Listed below are the ionisation energy and minimum direct gap of 13 films that contain lead. All values were calculated with HSE06 using VASP 6.6.1. The crystal structures were relaxed with r2SCAN before these calculations.

\begin{tabular}{lrrrr}
\hline
crystal & crystal structure & film & ionisation energy (eV) & minimum direct gap (eV) \\
\hline
PbSe2(100) & I4/mcm & 9.6 Å & 4.9 & 0.761 \\
PbSe(001) & rock salt & 6.2 Å & 4.8 & 1.958 \\
Pb4Te2SeS(010) & C2/m & 6.6 Å & 4.6 & 0.581 \\
PbTe(11-20) & NiAs type & 13.5 Å & 4.7 & 1.161 \\
Sn2Pb3Se4S(11-20) & R3m & 6.4 Å & 4.7 & 1.069 \\
SnPbTe2(110) & P4/mmm & 9.6 Å & 4.4 & 0.737 \\
SnPb2Te2Se(100) & Imm2 & 8.9 Å & 4.7 & 1.029 \\
SnPbTeS(100) & Pmmn & 8.7 Å & 4.5 & 1.008 \\
Pb2TeS(11-20) & R-3m & 10.9 Å & 4.7 & 0.780 \\
SnPb2Se3(100) & I4/mmm & 4.3 Å & 5.1 & 1.988 \\
PbO2(010) & Pbcn & 14.8 Å & 8.4 & 1.122 \\
PbHBrO(100) & Pnma & 7.3 Å & 7.2 & 4.230 \\
CdPb4Te4S(11-20) & R3m & 4.4 Å & 5.3 & 1.944 \\
\hline
\end{tabular}

A minimum direct gap of 4.230 eV is calculated for PbHBrO(100), the largest value in the table. The smallest, 0.581 eV, belongs to Pb4Te2SeS(010). A tendency is seen for the minimum direct gap to be larger in crystals whose ionisation energy is higher. An exception is PbSe2(100): its ionisation energy is higher than that of PbTe(11-20) (4.9 eV against 4.7 eV), yet its minimum direct gap is smaller (0.761 eV against 1.161 eV).